## Minimum direct gaps of crystals that contain oxygen

Calculations with G0W0@PBE in VASP 6.6.1 gave the minimum direct gaps of 10 crystals that contain oxygen, which are listed in the table. Relaxed structures were taken from prior PBEsol calculations. Mean atomic masses were taken from the formulas, not from the calculations.

```
crystal,structure,mean atomic mass (u),minimum direct gap (eV)
SiO2,P3_221,20.0,9.186
LiGeBO4,I-4,22.1,7.791
ZrHf2SiO8,I-4m2,50.4,5.959
TiO2,P3_121,26.6,5.727
TaAlO4,P2/c,45.3,5.703
ZrSi2GeO8,C2/m,29.0,5.026
Al2GaInO6,P-3m1,33.5,4.705
Mg2ZnO3,Pmmm,27.0,4.601
CaZr2PbO6,Amm2,52.6,4.433
SrZrTiPbO6,P4mm,53.0,4.048
```

SiO2 came out with the largest minimum direct gap (9.186 eV), while SrZrTiPbO6 had the smallest (4.048 eV). In most pairs of crystals, the one with the larger minimum direct gap had the lower mean atomic mass.

An example that did not follow was ZrHf2SiO8 against Mg2ZnO3. The minimum direct gap was 5.959 eV for ZrHf2SiO8 and 4.601 eV for Mg2ZnO3, yet the mean atomic mass of ZrHf2SiO8 (50.4 u) was higher than that of Mg2ZnO3 (27.0 u). With almost equal minimum direct gaps, 5.727 eV for TiO2 and 5.703 eV for TaAlO4, the two crystals still differed clearly in mean atomic mass: 26.6 u against 45.3 u. The 3 crystals that contain silicon averaged 6.724 eV in minimum direct gap, while all other crystals averaged 5.287 eV.